Here we compare 13 point defects in crystals that contain selenium. We calculate their defect formation energy and density of states near the Fermi level with r2SCAN+D3(BJ), using GPAW 26.7.0.

<table>
<tr><th>crystal</th><th>crystal structure</th><th>defect</th><th>defect formation energy (eV)</th><th>DOS within 0.4 eV of the Fermi level (states/eV per atom)</th></tr>
<tr><td>NbSnSe4</td><td>P-3m1</td><td>Sn vacancy, cell of 23 atoms</td><td>4.307</td><td>0.669</td></tr>
<tr><td>NbBSe</td><td>R-3m</td><td>B vacancy, cell of 23 atoms</td><td>2.462</td><td>0.282</td></tr>
<tr><td>TaW3Se8</td><td>Pmm2</td><td>Ta-on-W antisite (site 3 of 3), cell of 24 atoms</td><td>−0.843</td><td>0.393</td></tr>
<tr><td>TaWSeS3</td><td>P3m1</td><td>S-on-W antisite, cell of 24 atoms</td><td>5.823</td><td>0.477</td></tr>
<tr><td>HfTeSe</td><td>P3m1</td><td>Hf vacancy, cell of 26 atoms</td><td>5.410</td><td>0.207</td></tr>
<tr><td>ZrSnSe4</td><td>P2/m</td><td>Se-on-Sn antisite, cell of 24 atoms</td><td>1.780</td><td>0.110</td></tr>
<tr><td>TaSnSe4</td><td>P-3m1</td><td>Sn interstitial, cell of 25 atoms</td><td>0.793</td><td>0.272</td></tr>
<tr><td>PtTeSe</td><td>P3m1</td><td>Se-on-Te antisite, cell of 27 atoms</td><td>0.076</td><td>0.282</td></tr>
<tr><td>Zr2Pt3Se7S3</td><td>P3m1</td><td>Zr vacancy (next to 6 Se), cell of 44 atoms</td><td>8.139</td><td>0.264</td></tr>
<tr><td>NbSe2</td><td>P6_3/mmc</td><td>Nb vacancy, cell of 23 atoms</td><td>1.648</td><td>0.578</td></tr>
<tr><td>Ta2Se</td><td>P4/nmm</td><td>B interstitial, cell of 25 atoms</td><td>0.957</td><td>0.524</td></tr>
<tr><td>NbWMo2Se8</td><td>Pmm2</td><td>Mo vacancy (site 1 of 2), cell of 23 atoms</td><td>5.641</td><td>0.553</td></tr>
<tr><td>HfTiTe2Se2</td><td>P3m1</td><td>Ti-on-Te antisite (next to 3 Ti), cell of 24 atoms</td><td>3.253</td><td>0.645</td></tr>
</table>

Here the density of states near the Fermi level gives no clear guide to the defect formation energy. If we take the 4 crystals that contain niobium, their density of states near the Fermi level averages 0.520 states/eV per atom. The rest average 0.353 states/eV per atom.

The defects are neutral, and their energies refer to atoms exchanged with the pure elements.